For 7 films that contain aluminium, the band gap, mean nearest-neighbour distance, surface energy and ionisation energy were calculated with PBE using Quantum ESPRESSO 7.5, and the table gives the results.

```
crystal         crystal structure    film  band gap (eV)  mean nearest-neighbour distance (Å)  surface energy (J/m²)  ionisation energy (eV)
Al2InP3(11-20)               P3m1   4.0 Å           2.16                                 2.34                   0.59                    5.85
Al3As2P(010)                 Imm2  12.0 Å           1.09                                 2.41                   0.71                    5.40
Al2PN(11-20)                  R3m   5.2 Å           0.85                                 1.98                   0.75                    5.20
AlN(0001)                P6_3/mmc  10.5 Å           3.25                                 1.92                   0.76                    5.33
Sc2AlN3(001)               I4/mmm  19.6 Å           0.17                                 2.08                   0.89                    3.12
ScAlO3(001)                  C2/m  19.2 Å           3.89                                 1.93                   0.92                    6.06
LaAl2BiO6(100)              I-42m   8.1 Å           2.37                                 1.98                   1.08                    5.95
```

The largest band gap in the table belongs to ScAlO3(001), at 3.89 eV, and the smallest to Sc2AlN3(001), at 0.17 eV. The ionisation energy and the band gap mostly rise together across the table. Compare Al2InP3(11-20) with AlN(0001): the ionisation energy is 5.85 eV against 5.33 eV, while the band gap is 2.16 eV against 3.25 eV, so Al2InP3(11-20) has the smaller band gap despite the higher ionisation energy.